For this sheet I ran SevenNet-l3i5 calculations in SevenNet on 8 crystals that contain nitrogen. The table gives the resulting formation energy, volume per atom and density. I obtained the mean atomic mass from the formula of each crystal, not from the calculations.

```
crystal     structure  formation energy (eV/atom)  volume per atom (Å³)  density (g/cm³)  mean atomic mass (u)
WMoN           I4_1md                      -0.192                  12.2            13.33                  97.9
ZrWN           P4/nmm                      -0.200                  14.5            11.06                  96.4
Ga6InSb5N2        R3m                       0.123                  24.6             5.64                  83.6
Hf3Ru2N5         Immm                      -0.912                  11.3            11.91                  80.8
TaNbN2          P-6m2                      -1.150                  11.0            11.38                  75.5
ZrFeN2Cl         F222                      -0.582                  15.5             4.50                  42.1
CaGaN          P4/nmm                      -0.746                  16.3             4.20                  41.3
Sc2Al2InN5       Immm                      -1.059                  10.8             5.03                  32.9
```

Crystals with a larger volume per atom mostly have a higher formation energy as well. I note an exception in CaGaN and WMoN: CaGaN has the larger volume per atom (16.3 Å³, against 12.2 Å³ for WMoN), while its formation energy of -0.746 eV/atom is lower than the -0.192 eV/atom of WMoN. I find the largest volume per atom for Ga6InSb5N2 (24.6 Å³) and the smallest for Sc2Al2InN5 (10.8 Å³).